## Table of lattice parameter a and minimum direct gap: crystals of space group I-4 that contain oxygen

The table lists the lattice parameter a and minimum direct gap of 8 crystals of space group I-4 that contain oxygen, calculated with rSCAN in VASP.

| crystal | a (Å) | minimum direct gap (eV) |
|---|---|---|
| TiSiO4 | 5.579 | 4.7 |
| SiPbO4 | 5.360 | 2.6 |
| BSbO4 | 4.750 | 3.7 |
| BPO4 | 4.347 | 8.5 |
| BAsO4 | 4.489 | 5.9 |
| BNO4 | 3.997 | 7.2 |
| SnSiO4 | 5.251 | 4.2 |
| SiGeO4 | 4.973 | 5.5 |

TiSiO4 has the largest lattice parameter a, 5.579 Å, while BNO4 has the smallest, 3.997 Å. In most pairs, the crystal with the larger minimum direct gap has the smaller lattice parameter a. Compare TiSiO4 with BSbO4: the minimum direct gap is 4.7 eV against 3.7 eV, while the lattice parameter a is 5.579 Å against 4.750 Å, so TiSiO4 has the larger lattice parameter a despite the larger minimum direct gap.